**Table of maximum atomic spin moment and gap between filled and empty levels for point defects in crystals that contain oxygen**

Using Quantum ESPRESSO and PBE0, the maximum atomic spin moment and gap between filled and empty levels were calculated for 7 point defects in crystals that contain oxygen, as listed in the table below. Before these calculations, all structures had been relaxed with r2SCAN.

\begin{tabular}{lrrrr}
\hline
crystal & crystal structure & defect & max. spin moment of an atom (μB) & gap between filled and empty levels (eV) \\
\hline
Na4FeO4 & P-1 & 12.5\% Mg & 3.62 & 2.364 \\
NbVMoO8 & Cm & 6.25\% F & 0.67 & 2.758 \\
ScTaO4 & Pc & 12.5\% N & 0.65 & 2.696 \\
Ta3NbO10 & Cm & 10\% N & 0.61 & 3.385 \\
Li2Ti6O13 & C2/m & 3.85\% N & 0.58 & 2.868 \\
SrWO4 & I4\_1/a & 12.5\% N & 0.57 & 2.878 \\
Al2CO & P-6m2 & P-doped, cell of 32 atoms & 0.03 & 1.354 \\
\hline
\end{tabular}

Knowing the maximum atomic spin moment of a crystal in this table tells you little about its gap between filled and empty levels. The largest gap between filled and empty levels belongs to Ta3NbO10 with 10% N, and the smallest to P-doped Al2CO.